Point defects in crystals that contain selenium and their calculated outward shift of the neighbours, maximum gap near the Fermi level and maximum shift of a host atom

Listed below are outward shift of the neighbours, maximum gap near the Fermi level and maximum shift of a host atom for 7 point defects in crystals that contain selenium. None of the values is measured, since all come from PBEsol calculations in Quantum ESPRESSO 7.5.

\begin{tabular}{lrrrrr}
\hline
crystal & crystal structure & defect & mean outward shift of neighbours (Å) & max. gap near the Fermi level (eV) & max. shift of a host atom (Å) \\
\hline
La4Se3O4 & Amm2 & La vacancy (site 1 of 3), cell of 32 atoms & 0.31 & 1.087 & 0.680 \\
Pb5Se2S3 & R-3m & Pb vacancy (site 3 of 3), cell of 29 atoms & 0.13 & 0.469 & 0.138 \\
Pb2TeSe & R-3m & Te-on-Se antisite, cell of 28 atoms & 0.10 & 0.381 & 0.112 \\
ZnCu2SiSe4 & I-4 & Zn-on-Cu antisite (site 2 of 2), cell of 32 atoms & 0.06 & 0.570 & 0.068 \\
YHSe & P-6m2 & Se vacancy, cell of 23 atoms & -0.04 & 0.606 & 0.100 \\
MgSe & rock salt & Se vacancy, cell of 31 atoms & -0.10 & 0.644 & 0.170 \\
ZnSe & wurtzite & Zn vacancy, cell of 35 atoms & -0.15 & 1.330 & 0.192 \\
\hline
\end{tabular}

The Zn vacancy in ZnSe shows the largest maximum gap near the Fermi level in the table, with 1.330 eV. The Te-on-Se antisite in Pb2TeSe lies at the other end, with 0.381 eV. Where the maximum shift of a host atom is larger, the maximum gap near the Fermi level is usually larger as well. A counterexample is found in the Pb vacancy in Pb5Se2S3 and the Se vacancy in YHSe. With 0.138 Å against 0.100 Å, the Pb vacancy in Pb5Se2S3 has the larger maximum shift of a host atom. With 0.469 eV against 0.606 eV, its maximum gap near the Fermi level is still smaller than that of the Se vacancy in YHSe.